Gathered in the table are 10 films that contain gold, together with their work function, mean nearest-neighbour distance, surface energy and density of states near the Fermi level as calculated with the unnamed plane-wave code using r2SCAN.

| crystal | crystal structure | film | work function (eV) | mean nearest-neighbour distance (Å) | surface energy (J/m²) | DOS within 0.2 eV of the Fermi level (states/eV per atom) |
|---|---|---|---|---|---|---|
| Nb8Au(100) | I4/mmm | 9.7 Å | 3.8 | 2.7518 | 2.9 | 1.203 |
| InAu3Sb2(001) | I4/mmm | 8.6 Å | 4.6 | 2.7586 | 0.3 | 0.370 |
| LaCuAuGe2(100) | I-4m2 | 8.5 Å | 3.9 | 2.6285 | 1.2 | 0.417 |
| LiGaAu(110) | half-Heusler | 14.9 Å | 3.5 | 2.5703 | 0.7 | 0.436 |
| CuAuPdSn2(11-20) | P3m1 | 6.7 Å | 4.5 | 2.6402 | 0.7 | 0.428 |
| SrZnAu5(100) | I-4m2 | 3.6 Å | 4.8 | 2.7890 | 1.0 | 0.332 |
| InAuSn(001) | C2/m | 11.6 Å | 4.2 | 2.8091 | 0.4 | 0.379 |
| AlAu2(001) | I4/mmm | 8.7 Å | 4.7 | 2.7179 | 1.3 | 0.319 |
| CuAu3(311) | Cu3Au type | 7.2 Å | 4.9 | 2.6375 | 1.2 | 0.271 |
| Ta8Au(110) | I4/mmm | 6.8 Å | 4.7 | 2.8029 | 3.0 | 1.160 |

On the whole, the work function and the density of states near the Fermi level move in opposite directions: where the work function is larger, the density of states near the Fermi level is usually lower. A counterexample is provided by Ta8Au(110), whose work function is larger than that of InAuSn(001) (4.7 eV against 4.2 eV) while its density of states near the Fermi level is higher (1.160 states/eV per atom against 0.379 states/eV per atom). The work function spans the range from 3.5 eV for LiGaAu(110) to 4.9 eV for CuAu3(311).